The table below lists the minimum optical phonon frequency and elastic constant C12 of 10 crystals that contain tin, all of which I calculated with SevenNet-0 in SevenNet.

```
crystal	min. optical phonon at Γ (cm⁻¹)	C12 (GPa)
Hg2SnF6 (P-62m)	-25.7	28.82
SnPb4Se3S2 (R-3m)	11.9	27.98
Ba4Sn3PbO12 (Im-3m)	19.1	70.74
CoAu5Sn6 (P-3m1)	22.1	71.52
Sr2HfSnO6 (P4/m)	54.7	89.43
MgZn2SnO4 (P-42m)	85.5	90.76
Ti2MnSnO6 (R3)	91.5	118.85
GeSnCO (R3m)	94.0	146.19
ErHgSn (half-Heusler)	102.0	59.47
Mg4SiSnO8 (F-43m)	152.0	107.64
```

A higher elastic constant C12 mostly goes with a higher minimum optical phonon frequency in this table. Compare Sr2HfSnO6 and ErHgSn. Although the elastic constant C12 of Sr2HfSnO6 (89.43 GPa) is higher than that of ErHgSn (59.47 GPa), the minimum optical phonon frequency of Sr2HfSnO6 (54.7 cm⁻¹) is lower than that of ErHgSn (102.0 cm⁻¹). Of the crystals listed, GeSnCO has the highest elastic constant C12, 146.19 GPa, and SnPb4Se3S2 the lowest, 27.98 GPa. The phonon frequencies below follow the usual convention: an imaginary frequency is printed as a negative number. A single negative value is enough to show that this form of the structure is not stable.